### Product of resistivity and mean free path and c-axis phonon-limited resistivity at 300 K of crystals that contain platinum

The product of resistivity and mean free path and c-axis phonon-limited resistivity at 300 K of 12 crystals that contain platinum, calculated at the r2SCAN level with the unnamed plane-wave code, are listed in the table.

| crystal | resistivity × mean free path (×10⁻¹⁶ Ω m²) | c-axis phonon-limited resistivity at 300 K (μΩ cm) |
|---|---|---|
| Pt2SiGe (P4mm) | 22.47 | 10.08 |
| CoPtO2 (R-3m) | 22.30 | 5066.53 |
| Al2PtRu (P4/mmm) | 20.13 | 3.73 |
| PdPtTe4 (P-3m1) | 17.57 | 29.36 |
| Pt4Mo (I4/m) | 12.11 | 27.69 |
| Al3PtRu2 (P4/mmm) | 11.71 | 9.13 |
| AuPt3 (I4/mmm) | 6.84 | 18.68 |
| AgPt5 (P4/mmm) | 6.61 | 26.90 |
| PtRu2 (P-62m) | 6.13 | 22.49 |
| Pt3Ru (P4/mmm) | 5.46 | 13.44 |
| PtRu2 (CdI2 type) | 4.72 | 16.44 |
| Pd3Pt (I4/mmm) | 4.62 | 14.92 |

For the crystals considered here, product of resistivity and mean free path and c-axis phonon-limited resistivity at 300 K vary largely independently of each other. Similar products of resistivity and mean free path are obtained for Pt2SiGe and CoPtO2 (22.47 ×10⁻¹⁶ Ω m² against 22.30 ×10⁻¹⁶ Ω m²), whereas their c-axis phonon-limited resistivities at 300 K are clearly distinct (10.08 μΩ cm against 5066.53 μΩ cm). The largest product of resistivity and mean free path is found for Pt2SiGe (22.47 ×10⁻¹⁶ Ω m²), the smallest for Pd3Pt (4.62 ×10⁻¹⁶ Ω m²).